**The effective electron mass and effective hole mass of crystals that contain zinc**

We look at the effective electron mass and effective hole mass of 15 crystals that contain zinc. The numbers are calculated, not measured. The method is PBE+D3(BJ), and the program is CP2K. The crystal structures were relaxed beforehand with PBEsol.

```
crystal        structure  electron mass (mₑ)  hole mass (mₑ)
MgZn3CdS5            R3m               0.177           0.537
Zn2Cd4Se3S3           Pm               0.100           0.247
ZnCO3               R-3c               0.686           1.675
MgZn3CdO5             Cm               0.161           0.491
ZnSiCS               R3m               0.317           0.494
MgZnCdTe3           P3m1               0.106           0.232
Zn2Cd4Se3S3           Pc               0.101           0.258
ZnO             wurtzite               0.145           0.436
NaZnSiHO4     P2_12_12_1               0.442           2.131
Ca2ZnN2           I4/mmm               1.199           0.775
Zn3TeSeS            P3m1               0.116           0.237
Zn2Cd2TeSe2S          P3               0.094           0.254
Mg2Zn2Te3S            Pm               0.127           0.295
ZnCd3HgTe5            Cm               0.044           0.115
CdZnS2                Pm               0.149           0.372
```

Of all crystals in the table, Ca2ZnN2 has the largest effective electron mass, at 1.199 mₑ. The smallest effective electron mass belongs to ZnCd3HgTe5, at 0.044 mₑ. Crystals with a larger effective hole mass mostly have a larger effective electron mass as well. This is a tendency, not a strict rule. Compare Zn2Cd2TeSe2S with MgZnCdTe3. The effective hole mass of Zn2Cd2TeSe2S is larger, 0.254 mₑ against 0.232 mₑ. But the effective electron mass of Zn2Cd2TeSe2S is smaller, 0.094 mₑ against 0.106 mₑ. Zn2Cd4Se3S3 (Pc) and Zn3TeSeS give another counterexample. Here Zn2Cd4Se3S3 (Pc) has a larger effective hole mass than Zn3TeSeS, at 0.258 mₑ versus 0.237 mₑ. But the effective electron mass of Zn2Cd4Se3S3 (Pc) is smaller, at 0.101 mₑ versus 0.116 mₑ. Among the crystals that contain cadmium, 8 in all, the mean effective electron mass is 0.116 mₑ. Among the remaining ones it is 0.433 mₑ.